## Formation energy and density calculated for crystals that contain magnesium

For 12 crystals that contain magnesium we have calculated the formation energy and density with AM05, using Quantum ESPRESSO 7.5, and the results are collected in the following table. One column stands apart: the mean atomic mass is fixed by the formula and is not a result of the calculations.

```
crystal,structure,formation energy (eV/atom),density (g/cm³),mean atomic mass (u)
KMgF3,cubic perovskite,-3.1950,3.07,24.1
MgZnO2,P4/mmm,-1.9602,5.26,30.4
MgZnO2,R-3m,-1.9550,5.27,30.4
MgZnS2,P3m1,-1.0216,3.04,38.5
MgCdS2,P3m1,-0.9544,3.49,50.2
LiMgOs2O6,R32,-1.3836,8.35,50.8
MgOsO3,R-3c,-1.4360,8.47,52.5
Mg4TeSe3,Pm-3m,-1.0881,4.39,57.7
LaMg2,cubic Laves,-0.1163,3.77,62.5
MgHf3N4,Pm-3m,-1.7091,11.50,77.0
MgHgTeSe,R3m,-0.5932,5.79,107.9
MgHgTe2,I-42d,-0.4700,5.78,120.0
```

The formation energy tends to follow the mean atomic mass. Crystals whose mean atomic mass is higher mostly show a higher formation energy, though not in every case. Exceptions exist, and MgHf3N4 and MgCdS2 provide one. Although MgHf3N4 has the higher mean atomic mass of the two, 77.0 u against 50.2 u, its formation energy of -1.7091 eV/atom is lower than that of MgCdS2, -0.9544 eV/atom. The formation energy spans a range from -3.1950 eV/atom for KMgF3 up to -0.1163 eV/atom for LaMg2.